## Computed density of states near the Fermi level and Fermi velocity for crystals of three elements

The table lists the density of states near the Fermi level and Fermi velocity of 11 crystals of three elements, calculated with LDA (VWN) in FLEUR. The calculations were performed on structures relaxed beforehand with PBEsol. The mean atomic mass is not a result of the calculations but follows directly from the chemical formula.

```
crystal     structure  DOS within 0.2 eV of the Fermi level (states/eV per atom)  mean Fermi velocity (×10⁵ m/s)  mean atomic mass (u)
RhIr2Mo          P3m1                                                      0.902                             4.5                 145.8
LuGaIn2        P4/mmm                                                      0.397                             7.5                 118.6
LiPt2Ge       Heusler                                                      0.559                             5.6                 117.4
NiPtSi   half-Heusler                                                      0.595                             6.8                  94.0
ZnCd2Ge         F-43m                                                      0.333                             9.5                  90.7
TaNiSi   half-Heusler                                                      0.730                             3.8                  89.2
CoNiRu2            Cm                                                      1.386                             3.0                  79.9
MnCoRu2          P3m1                                                      1.210                             3.2                  79.0
ScZnSb   half-Heusler                                                      0.739                             4.8                  77.4
Fe2CoNi          P2/m                                                      1.091                             2.5                  57.3
ZrMoN2          P-3m1                                                      0.315                             3.6                  53.8
```

Among these crystals, CoNiRu2 has the highest density of states near the Fermi level (1.386 states/eV per atom) and ZrMoN2 the lowest density of states near the Fermi level (0.315 states/eV per atom). Density of states near the Fermi level and Fermi velocity are negatively correlated in this set: crystals whose density of states near the Fermi level is higher mostly have a lower Fermi velocity. NiPtSi and ZrMoN2 run counter to this tendency. With 0.595 states/eV per atom, NiPtSi has a higher density of states near the Fermi level than ZrMoN2 with 0.315 states/eV per atom, but a higher Fermi velocity: 6.8 ×10⁵ m/s compared with 3.6 ×10⁵ m/s.